### Volume per atom and density for crystals of three elements

We calculated the volume per atom and density of 6 crystals of three elements. The method was LDA, and the program was VASP. The results are in the table. Unlike the other columns, the mean atomic mass was not computed. It was derived from the formula. Volumes from LDA are usually slightly below measured ones, which makes densities slightly high.

```
crystal   structure  volume per atom (Å³)  density (g/cm³)  mean atomic mass (u)
Si2GeN4       I-42d                10.075              4.4                  26.4
AlAuO2         R-3m                10.810              9.8                  64.0
NbMoO4      P-42_1m                11.076              6.3                  42.1
LuFe4P12       Im-3                13.195              5.7                  45.3
SrPbO2         P4mm                16.775              8.1                  81.7
ZnCdSe2        P3m1                24.422              5.7                  83.9
```

The volume per atom ranged from 10.075 Å³ for Si2GeN4 to 24.422 Å³ for ZnCdSe2. Mean atomic mass and volume per atom tended to rise together. A higher mean atomic mass usually came with a larger volume per atom. The tendency failed for AlAuO2 and NbMoO4. AlAuO2 had a higher mean atomic mass (64.0 u against 42.1 u). But its volume per atom of 10.810 Å³ was smaller than the 11.076 Å³ of NbMoO4.